## Overview of bulk modulus, maximum zone-centre phonon frequency without LO shift and volume per atom in crystals of space group P4/mmm

The table below lists the bulk modulus, maximum zone-centre phonon frequency without LO shift and volume per atom of 11 crystals of space group P4/mmm, all calculated with EAM in LAMMPS.

```json
[
  {"crystal": "FeAuPt2", "bulk modulus (GPa)": 245.00, "max. phonon at Γ, no LO shift (cm⁻¹)": 197, "volume per atom (Å³)": 14.4},
  {"crystal": "FeNi2Pd", "bulk modulus (GPa)": 146.17, "max. phonon at Γ, no LO shift (cm⁻¹)": 269, "volume per atom (Å³)": 12.3},
  {"crystal": "TiFe2Mo", "bulk modulus (GPa)": 166.07, "max. phonon at Γ, no LO shift (cm⁻¹)": 270, "volume per atom (Å³)": 13.8},
  {"crystal": "Co9PdPt2", "bulk modulus (GPa)": 188.45, "max. phonon at Γ, no LO shift (cm⁻¹)": 278, "volume per atom (Å³)": 12.0},
  {"crystal": "Fe5Co2Pd3", "bulk modulus (GPa)": 167.03, "max. phonon at Γ, no LO shift (cm⁻¹)": 284, "volume per atom (Å³)": 12.6},
  {"crystal": "FeNi5Pt2", "bulk modulus (GPa)": 202.29, "max. phonon at Γ, no LO shift (cm⁻¹)": 284, "volume per atom (Å³)": 11.5},
  {"crystal": "Fe4Co5Ni", "bulk modulus (GPa)": 179.33, "max. phonon at Γ, no LO shift (cm⁻¹)": 288, "volume per atom (Å³)": 11.3},
  {"crystal": "Fe4Ni3Pt", "bulk modulus (GPa)": 153.90, "max. phonon at Γ, no LO shift (cm⁻¹)": 295, "volume per atom (Å³)": 11.5},
  {"crystal": "CoNi6Pt", "bulk modulus (GPa)": 194.50, "max. phonon at Γ, no LO shift (cm⁻¹)": 308, "volume per atom (Å³)": 11.2},
  {"crystal": "Fe2CoNi5", "bulk modulus (GPa)": 159.88, "max. phonon at Γ, no LO shift (cm⁻¹)": 311, "volume per atom (Å³)": 11.1},
  {"crystal": "Fe3Co4Pt", "bulk modulus (GPa)": 215.81, "max. phonon at Γ, no LO shift (cm⁻¹)": 328, "volume per atom (Å³)": 11.4}
]
```

On the whole, crystals with a higher maximum zone-centre phonon frequency without LO shift have a smaller volume per atom, though the trend is not strict. Comparing Fe3Co4Pt and CoNi6Pt shows an exception. The maximum zone-centre phonon frequency without LO shift is higher for Fe3Co4Pt (328 cm⁻¹) than for CoNi6Pt (308 cm⁻¹). The volume per atom, however, is larger for Fe3Co4Pt (11.4 Å³) than for CoNi6Pt (11.2 Å³).

The maximum zone-centre phonon frequency without LO shift ranges from 197 cm⁻¹ for FeAuPt2 up to 328 cm⁻¹ for Fe3Co4Pt. The mean maximum zone-centre phonon frequency without LO shift is 300 cm⁻¹ for the 6 crystals that contain cobalt and 263 cm⁻¹ for all the others.